Crystals that contain arsenic compared by longitudinal speed of sound, linear thermal expansion coefficient at 300 K, Debye temperature and density

Here we collect calculated longitudinal speed of sound, linear thermal expansion coefficient at 300 K, Debye temperature and density for 12 crystals that contain arsenic. The calculations used PET-OMAD-S and were run in UPET 0.3.1.

```
crystal,longitudinal speed of sound (km/s),linear thermal expansion at 300 K (×10⁻⁶/K),elastic Debye temperature (K),density (g/cm³)
CaBe2As2 (P-3m1),5.81,11.72,439,4.00
B6Sb5As (Cm),5.74,4.43,439,6.07
Sc4As3P (Pm-3m),5.91,9.65,413,4.66
Li2MgZnAs2 (P-4m2),5.15,18.11,389,3.86
Ta2AsP (Pc),5.22,6.09,378,11.94
HgAs2O6 (P-31m),5.18,7.11,362,7.04
Ga3InAs4 (P-43m),4.37,6.16,282,5.38
In3AsP2 (P3m1),4.43,4.56,266,5.06
Ba2Mg4BiAs3 (Cm),4.08,14.63,263,4.75
SrAs (P-62m),3.97,15.71,239,4.51
Ba2Mg4Bi3As (Cm),3.38,15.67,205,5.64
In4Sb3As (P-43m),3.54,6.95,198,5.67
```

The linear thermal expansion coefficient at 300 K and the density tend to move in opposite directions here: a larger linear thermal expansion coefficient at 300 K usually comes with a lower density. The trend does not hold for HgAs2O6 and In3AsP2. The linear thermal expansion coefficient at 300 K is 7.11 ×10⁻⁶/K for HgAs2O6 and 4.56 ×10⁻⁶/K for In3AsP2, while the density is 7.04 g/cm³ and 5.06 g/cm³ respectively, so the density of HgAs2O6 is higher.